**Computed band gaps of crystals that contain lead**

The table below covers 7 crystals that contain lead. Its columns give the band gaps. None of these values was measured. They come from PBEsol calculations in PySCF. The geometry of each crystal was relaxed earlier, using rev-vdW-DF2. The mean atomic mass is not a calculated result. It follows from the formula.

```
crystal,mean atomic mass (u),band gap (eV)
PbSe (CsCl type),143.1,0.00
Ge2Pb2Te2SeS (Pm),115.7,0.00
GePb3C2 (P3m1),119.7,0.00
Pb8Se5S3 (Pm),134.3,0.24
PbSe (rock salt),143.1,0.28
PbSe (zinc blende),143.1,0.40
PbSe (Cmcm),143.1,0.64
```

In most cases a higher mean atomic mass goes with a larger band gap. Take PbSe (CsCl type) and Pb8Se5S3. The mean atomic mass of PbSe (CsCl type) is higher, 143.1 u against 134.3 u. But its band gap is smaller, 0.00 eV against 0.24 eV.